With rev-vdW-DF2 in VASP, the volume per atom, formation energy and net spin moment per atom were calculated for 13 crystals that contain nickel. The results are listed in the table. The mean atomic mass was not calculated here. It is given by the chemical formula alone.

| crystal | volume per atom (Å³) | formation energy (eV/atom) | mean atomic mass (u) | net moment per atom (μB) |
|---|---|---|---|---|
| CoNiBr4 (P2/m) | 23.191 | -0.5433 | 72.9 | 0.81 |
| CoNiSbI (P3m1) | 22.433 | 0.0613 | 91.6 | 0.55 |
| NiBrCl (R3m) | 21.341 | -0.6717 | 58.0 | 0.67 |
| NiPSe3 (C2/m) | 21.107 | -0.1317 | 65.3 | 0.00 |
| Ni2BrCl3 (C2/m) | 20.547 | -0.7153 | 50.6 | 0.67 |
| MnNi2Cl6 (C2/m) | 20.384 | -0.8868 | 42.8 | 1.00 |
| Ni2P2Se3S3 (R3) | 19.505 | -0.2324 | 51.2 | 0.00 |
| NiBrF (R3m) | 16.929 | -1.0210 | 52.5 | 0.67 |
| Ni2Ru2SiGe (P4mm) | 12.736 | -0.2304 | 70.0 | 0.24 |
| V2NiO6 (C2/m) | 12.043 | -2.1115 | 28.5 | 0.22 |
| Ni2Ge2O5 (P-3m1) | 11.997 | -0.8663 | 38.1 | 0.25 |
| Co3Ni2Ag (P-3m1) | 11.786 | 0.1541 | 67.0 | 1.01 |
| Li2Ni3F8 (R-3m) | 11.322 | -2.1276 | 26.3 | 0.46 |

In most cases, a higher mean atomic mass goes with a higher formation energy. Exceptions may occur. One exception is CoNiBr4 compared with NiPSe3: CoNiBr4 has the higher mean atomic mass of the two (72.9 u against 65.3 u), yet its formation energy is lower (-0.5433 eV/atom against -0.1317 eV/atom). The crystals that contain cobalt number 3. A mean formation energy of -0.1093 eV/atom is found for them, against -0.8995 eV/atom for the rest. Of all entries, the formation energy of Co3Ni2Ag is highest (0.1541 eV/atom). That of Li2Ni3F8 is lowest (-2.1276 eV/atom).